Calculated band gap, ionisation energy and electron affinity of films with (100) faces

The following table holds the band gap, ionisation energy and electron affinity of 17 films with (100) faces. All values come from calculations with PBEsol in VASP.

| crystal | crystal structure | film | band gap (eV) | ionisation energy (eV) | electron affinity (eV) |
|---|---|---|---|---|---|
| TaNO(100) | C2/m | 18.7 Å | 2.2 | 6.9 | 4.702 |
| ScGa2InO6(100) | – | 13 Å, Sc at the surface | 2.4 | 6.5 | 4.079 |
| Sc2O3(100) | C2/m | 5.6 Å | 3.8 | 6.4 | 2.603 |
| K2Na3Cl5(100) | I4/mmm | 4.2 Å | 4.6 | 6.3 | 1.654 |
| Mg2ZnSe2S(100) | Cmc2_1 | 18.5 Å | 2.5 | 6.1 | 3.558 |
| Al3In2As5(100) | Imm2 | 4.1 Å | 1.7 | 5.4 | 3.703 |
| IrWO4(100) | P-42_1m | 9.2 Å | 0.2 | 5.4 | 5.140 |
| Li2ScInO4(100) | I-4m2 | 8.5 Å | 2.6 | 5.3 | 2.736 |
| Mg3ZnSnO5(100) | – | 9 Å, Sn at the surface | 0.8 | 5.2 | 4.451 |
| Mg2SeS(100) | Pmmn | 7.5 Å | 1.5 | 5.2 | 3.672 |
| Cd2PbS3(100) | Imm2 | 6.3 Å | 1.6 | 5.1 | 3.595 |
| GaInSb2(100) | Pmn2_1 | 4.4 Å | 1.3 | 5.1 | 3.779 |
| HgTe(100) | zinc blende | 9.2 Å | 0.6 | 4.9 | 4.282 |
| Ga2InSb3(100) | Imm2 | 8.8 Å | 0.6 | 4.6 | 3.983 |
| SiGe(100) | Ama2 | 9.8 Å, H-capped | 0.9 | 4.5 | 3.571 |
| In5As4P(100) | I-4 | 14.3 Å | 0.7 | 4.5 | 3.743 |
| SnPbTeSe(100) | P4/nmm | 8.8 Å | 0.5 | 4.4 | 3.921 |

The largest value of the electron affinity belongs to IrWO4(100) (5.140 eV) and the smallest to K2Na3Cl5(100) (1.654 eV). The table shows a tendency for the electron affinity to decrease as the band gap increases. A comparison of TaNO(100) and In5As4P(100) runs against this tendency. TaNO(100) has the larger band gap of the two (2.2 eV against 0.7 eV), while its electron affinity (4.702 eV) is larger than that of In5As4P(100) (3.743 eV). ScGa2InO6(100) and SiGe(100) contradict the tendency too. The band gap is 2.4 eV for ScGa2InO6(100) and 0.9 eV for SiGe(100), so ScGa2InO6(100) has the larger band gap, yet the electron affinity of ScGa2InO6(100), at 4.079 eV, is larger than the value of 3.571 eV for SiGe(100).